**Calculated elastic constant C11, elastic constant C13 and longitudinal speed of sound for crystals that contain boron**

I ran PBEsol calculations in VASP for 6 crystals that contain boron, and the table gives their elastic constant C11, elastic constant C13 and longitudinal speed of sound.

| crystal | structure | C11 (GPa) | C13 (GPa) | longitudinal speed of sound (km/s) |
|---|---|---|---|---|
| B4AsPN2 | P-42m | 413.6 | 113.44 | 10.8 |
| Al2GaB3N6 | P3m1 | 425.6 | 111.00 | 10.5 |
| Y3ScB8 | P6/mmm | 403.4 | 86.87 | 9.1 |
| GaBP2 | P-4m2 | 233.0 | 72.74 | 7.7 |
| LaRu3B2 | P6/mmm | 375.1 | 148.62 | 6.2 |
| Ga2InB2As5 | I-4m2 | 158.1 | 57.96 | 5.3 |

In this set, B4AsPN2 has the highest longitudinal speed of sound and Ga2InB2As5 the lowest longitudinal speed of sound, with values of 10.8 km/s and 5.3 km/s. Crystals with a higher longitudinal speed of sound mostly have a higher elastic constant C11 as well. Against this trend, B4AsPN2 has an elastic constant C11 of 413.6 GPa, which is lower than the 425.6 GPa of Al2GaB3N6, although its longitudinal speed of sound of 10.8 km/s is higher than the 10.5 km/s of Al2GaB3N6.